Calculated work function, density of states near the Fermi level and surface energy for films with (10-10) faces that contain carbon

The table lists work function, density of states near the Fermi level and surface energy for 9 films with (10-10) faces that contain carbon, all calculated at the PBE level with Quantum ESPRESSO.

```json
[
  {"crystal": "ZrHf2C3(10-10)", "crystal structure": "P-3m1", "film": "8.6 Å", "work function (eV)": 3.88, "DOS within 0.2 eV of the Fermi level (states/eV per atom)": 0.645, "surface energy (J/m²)": 3.849},
  {"crystal": "Ti3CN2(10-10)", "crystal structure": "P-3m1", "film": "5.2 Å", "work function (eV)": 3.82, "DOS within 0.2 eV of the Fermi level (states/eV per atom)": 0.523, "surface energy (J/m²)": 2.984},
  {"crystal": "TiVC2(10-10)", "crystal structure": "R-3m", "film": "3.5 Å", "work function (eV)": 3.79, "DOS within 0.2 eV of the Fermi level (states/eV per atom)": 0.426, "surface energy (J/m²)": 2.847},
  {"crystal": "Nb2AlC(10-10)", "crystal structure": "P6_3/mmc", "film": "8.1 Å", "work function (eV)": 4.15, "DOS within 0.2 eV of the Fermi level (states/eV per atom)": 0.666, "surface energy (J/m²)": 2.776},
  {"crystal": "TiWC2(10-10)", "crystal structure": "R-3m", "film": "3.5 Å", "work function (eV)": 3.93, "DOS within 0.2 eV of the Fermi level (states/eV per atom)": 0.553, "surface energy (J/m²)": 2.657},
  {"crystal": "TiMoC2(10-10)", "crystal structure": "R-3m", "film": "3.5 Å", "work function (eV)": 3.86, "DOS within 0.2 eV of the Fermi level (states/eV per atom)": 0.618, "surface energy (J/m²)": 2.626},
  {"crystal": "Ti2NbCN2(10-10)", "crystal structure": "P-3m1", "film": "7.9 Å", "work function (eV)": 3.88, "DOS within 0.2 eV of the Fermi level (states/eV per atom)": 0.391, "surface energy (J/m²)": 2.503},
  {"crystal": "Hf2InC(10-10)", "crystal structure": "P6_3/mmc", "film": "14.4 Å", "work function (eV)": 3.69, "DOS within 0.2 eV of the Fermi level (states/eV per atom)": 0.489, "surface energy (J/m²)": 2.357},
  {"crystal": "V3CN2(10-10)", "crystal structure": "P-3m1", "film": "10.1 Å", "work function (eV)": 4.23, "DOS within 0.2 eV of the Fermi level (states/eV per atom)": 0.755, "surface energy (J/m²)": 2.086}
]
```

Broadly, where the work function is larger, the density of states near the Fermi level is higher too. Compare Ti2NbCN2(10-10) with Ti3CN2(10-10). The work function of Ti2NbCN2(10-10) is 3.88 eV, that of Ti3CN2(10-10) 3.82 eV, and yet the density of states near the Fermi level of Ti2NbCN2(10-10) (0.391 states/eV per atom) is lower than that of Ti3CN2(10-10) (0.523 states/eV per atom). For TiMoC2(10-10) the work function is 3.86 eV and for Ti2NbCN2(10-10) it is 3.88 eV, nearly equal. The density of states near the Fermi level, however, is 0.618 states/eV per atom for TiMoC2(10-10) and 0.391 states/eV per atom for Ti2NbCN2(10-10).